### Crystals of space group C2/m compared by density and maximum zone-centre phonon frequency without LO shift

The table lists the density and maximum zone-centre phonon frequency without LO shift of 10 crystals of space group C2/m, calculated with PET-OMAD-S in UPET. We obtain the mean atomic mass from the formula, not from the calculations.

| crystal | mean atomic mass (u) | density (g/cm³) | max. phonon at Γ, no LO shift (cm⁻¹) |
|---|---|---|---|
| Ag3BiSe4 | 106.1 | 7.9 | 194.8 |
| Co2PdPtO4 | 60.4 | 10.0 | 709.2 |
| Ta3Nb2C5 | 78.9 | 11.9 | 666.5 |
| Ca3Nb4Pb3S16 | 62.6 | 4.0 | 476.0 |
| Y2Sc5N7 | 35.8 | 4.9 | 643.3 |
| Hf8C3N3 | 107.6 | 13.3 | 664.8 |
| Y2Sc2GaN5 | 40.7 | 5.6 | 638.5 |
| TiAl6Mo | 38.2 | 4.2 | 360.0 |
| Ca6GaAu | 63.4 | 3.3 | 190.5 |
| Li4AlAgSn2 | 50.0 | 4.4 | 376.9 |

Of all entries, Co2PdPtO4 reaches the highest maximum zone-centre phonon frequency without LO shift (709.2 cm⁻¹), while Ca6GaAu stays at the lowest (190.5 cm⁻¹). The table shows a tendency for the density to increase with the maximum zone-centre phonon frequency without LO shift. Ca3Nb4Pb3S16 and Ag3BiSe4 go against this tendency: Ca3Nb4Pb3S16 has the higher maximum zone-centre phonon frequency without LO shift (476.0 cm⁻¹ against 194.8 cm⁻¹), yet its density is lower (4.0 g/cm³ against 7.9 g/cm³). The mean maximum zone-centre phonon frequency without LO shift is 648.9 cm⁻¹ for the 3 crystals that contain nitrogen and 424.8 cm⁻¹ for all others.